Overview of minimum direct gap and mean nearest-neighbour distance for crystals of space group P-3m1

I've put the minimum direct gap and mean nearest-neighbour distance of 12 crystals of space group P-3m1 into the table below. The figures come from LAK calculations run in VASP 6.6.1. The mean atomic mass isn't a calculated result, of course: it follows directly from the formula.

```
crystal,minimum direct gap (eV),mean nearest-neighbour distance (Å),mean atomic mass (u)
Cs2NaCl3,5.2,3.18,66
Sr3SeO2,2.6,2.74,62
AlAuSe2,0.9,2.69,95
Ca2NF,1.6,2.45,28
Y2O3,5.2,2.29,45
AlIn2N3,1.8,2.22,50
In2O3,1.3,2.18,56
Sc2AlN3,2.5,2.18,26
MgAl2C2,3.7,2.10,20
K3NaTe2O8,3.3,2.03,37
K3NaSe2O8,4.6,1.91,30
ScAl2GaO6,4.3,1.91,26
```

Split the table into the 3 crystals that contain sodium and the rest, and the mean minimum direct gap is 4.4 eV in the first group and 2.7 eV in the second. Comparing mean atomic mass with minimum direct gap across these crystals, I find no recognisable pattern.